Computed densities of states near the Fermi level for crystals that contain tin

Below are 8 crystals that contain tin with their densities of states near the Fermi level. The values come from calculations with PBE, run in FLEUR. Before these calculations, all crystal structures had been relaxed with PBEsol. The mean atomic mass is not a calculated result. It follows from the formula.

| crystal | structure | mean atomic mass (u) | DOS within 0.2 eV of the Fermi level (states/eV per atom) |
|---|---|---|---|
| AgAuPd2Sn2 | P3m1 | 125.9 | 0.33 |
| NiCu2Ag3Sn2 | Amm2 | 93.4 | 0.41 |
| ZrSn2O | Cmmm | 86.2 | 0.38 |
| InAu4Sn | C2 | 170.2 | 0.31 |
| V6GeSn | P-6m2 | 62.1 | 1.23 |
| CuAgPdSn | Pmn2_1 | 99.1 | 0.36 |
| AuPdSnSb | P3m1 | 136.0 | 0.40 |
| Ti2SnC | P6_3/mmc | 56.6 | 0.45 |

Of these crystals, V6GeSn has the highest density of states near the Fermi level, at 1.23 states/eV per atom. InAu4Sn has the lowest density of states near the Fermi level, at 0.31 states/eV per atom. Where the mean atomic mass is higher, the density of states near the Fermi level is mostly lower. An exception is AuPdSnSb. It has a higher mean atomic mass than CuAgPdSn (136.0 u and 99.1 u), yet a higher density of states near the Fermi level (0.40 states/eV per atom and 0.36 states/eV per atom).